### Calculated lattice parameter a and density for crystals with the spinel structure

The table lists the lattice parameter a and density of 8 crystals with the spinel structure, calculated with LDA in VASP 6.6.1.

```
crystal,a (Å),density (g/cm³)
CdNi2O4,8.36,6.68
Lu2CdS4,10.87,6.12
Tm2CdS4,10.92,5.90
V2GaO4,8.15,5.78
CaCo2O4,8.30,5.15
V2AlO4,8.05,4.92
ZnAl2O4,8.03,4.71
Al2CoO4,8.01,4.57
```

In most pairs, the crystal with the higher density also has the larger lattice parameter a. CdNi2O4 and Tm2CdS4 run against this tendency: CdNi2O4 has the higher density (6.68 g/cm³ against 5.90 g/cm³), yet its lattice parameter a is smaller, 8.36 Å against 10.92 Å. Averaged over the 3 crystals that contain cadmium, the density is 6.23 g/cm³, against 5.03 g/cm³ for the rest. The density ranges from 4.57 g/cm³ for Al2CoO4 to 6.68 g/cm³ for CdNi2O4.